**Crystals of space group P-62m that contain silicon: transverse speed of sound, formation energy, lattice parameter c and basal-plane phonon-limited resistivity at 300 K**

We calculated the transverse speed of sound, formation energy, lattice parameter c and basal-plane phonon-limited resistivity at 300 K for 7 crystals of space group P-62m that contain silicon using PBEsol in the unnamed code, and the results are gathered in the table.

| crystal | transverse speed of sound (km/s) | formation energy (eV/atom) | c (Å) | basal-plane phonon-limited resistivity at 300 K (μΩ cm) |
|---|---|---|---|---|
| ScPdSi | 3.4 | −1.044 | 3.91 | 50.00 |
| ZrTiSi | 4.0 | −0.858 | 3.66 | 75.44 |
| Zr3Ti3SiGe2 | 3.7 | −0.853 | 3.71 | 79.38 |
| HfTiSi | 3.4 | −0.813 | 3.62 | 57.49 |
| NbMoSi | 3.9 | −0.601 | 3.31 | 92.28 |
| TaMoSi | 3.4 | −0.582 | 3.29 | 78.08 |
| Cu2Si | 2.2 | −0.047 | 2.63 | 15.08 |

By and large, the lattice parameter c and the formation energy move in opposite directions here: where the lattice parameter c is larger, the formation energy is usually lower. Compare Zr3Ti3SiGe2 with ZrTiSi. The lattice parameter c is 3.71 Å for Zr3Ti3SiGe2 and 3.66 Å for ZrTiSi, so Zr3Ti3SiGe2 has the larger lattice parameter c. Even so, its formation energy is higher: −0.853 eV/atom against −0.858 eV/atom. Among these crystals, 3 contain titanium. Their mean formation energy is −0.841 eV/atom, while the rest have a mean formation energy of −0.569 eV/atom. At −0.047 eV/atom, Cu2Si tops the table in formation energy, while ScPdSi sits at the bottom with −1.044 eV/atom.